### Record of Fermi velocity, Drude plasma energy and product of resistivity and mean free path for crystals of two elements

For 10 crystals of two elements, the Fermi velocity, Drude plasma energy and product of resistivity and mean free path were calculated with LDA using VASP 6.6.1. The results are tabulated below.

| crystal | mean Fermi velocity (×10⁵ m/s) | Drude plasma energy (eV) | resistivity × mean free path (×10⁻¹⁶ Ω m²) |
|---|---|---|---|
| ScAg (CsCl type) | 4.34 | 5.0 | 9.9 |
| ScSe (rock salt) | 6.80 | 6.2 | 9.3 |
| ZrB (rock salt) | 6.50 | 6.9 | 7.1 |
| YS (rock salt) | 9.23 | 7.1 | 9.5 |
| ScRu (CsCl type) | 5.48 | 7.7 | 6.1 |
| NbW (CsCl type) | 8.84 | 8.5 | 6.5 |
| PtIr (R-3m) | 5.01 | 8.6 | 4.2 |
| NbV (CsCl type) | 4.11 | 8.7 | 3.5 |
| TaP2 (P6/mmm) | 7.06 | 9.4 | 5.3 |
| IrRu (R-3m) | 7.19 | 10.1 | 4.0 |

- A higher Drude plasma energy tended to go with a smaller product of resistivity and mean free path in this table.
- Against this tendency, the product of resistivity and mean free path of YS (9.5 ×10⁻¹⁶ Ω m²) was larger than that of ScSe (9.3 ×10⁻¹⁶ Ω m²), even though YS had the higher Drude plasma energy (7.1 eV against 6.2 eV).
- Mean product of resistivity and mean free path: 8.4 ×10⁻¹⁶ Ω m² for the 3 crystals that contain scandium, 5.7 ×10⁻¹⁶ Ω m² for the others.
- At the top of the range for product of resistivity and mean free path stood ScAg with 9.9 ×10⁻¹⁶ Ω m², and at the bottom stood NbV with 3.5 ×10⁻¹⁶ Ω m².